# Crystals that contain oxygen: volume per atom and band gap

We calculated the volume per atom and band gap of 14 crystals that contain oxygen with PBE, using GPAW. The table shows the results.

| crystal | structure | volume per atom (Å³) | band gap (eV) |
|---|---|---|---|
| HfWO4 | P2_1 | 11.16 | 0.0 |
| NaAuO2 | C2/m | 14.30 | 1.1 |
| Cu2H2SO | Pm | 11.88 | 0.0 |
| Rb3Cr2AgO8 | P-3m1 | 18.08 | 2.5 |
| MgO | Pm-3n | 14.91 | 2.9 |
| VInAg2O5 | P4mm | 13.89 | 0.0 |
| YNbSi2O8 | I-4 | 10.21 | 2.7 |
| PbZrO3 | I4/mcm | 14.34 | 2.1 |
| HfTa2O6 | P-3m1 | 10.56 | 0.0 |
| NaAuO | P4/mmm | 16.45 | 0.0 |
| ZrHfSi2O8 | Cmmm | 10.52 | 1.6 |
| YAlO3 | P6_3/mmc | 11.99 | 3.6 |
| ZrGeO3 | cubic perovskite | 13.98 | 1.4 |
| NbInO4 | Pban | 11.85 | 2.1 |

The volume per atom does not follow the band gap in any clear way for these crystals.

The band gaps here come from PBE, which usually gives smaller values than measurements. Volumes calculated with PBE are usually slightly larger than measured ones, which makes the densities slightly too low. Not all of these crystals are known to be makeable, since some exist only on paper, and calculations of this kind do not settle the question.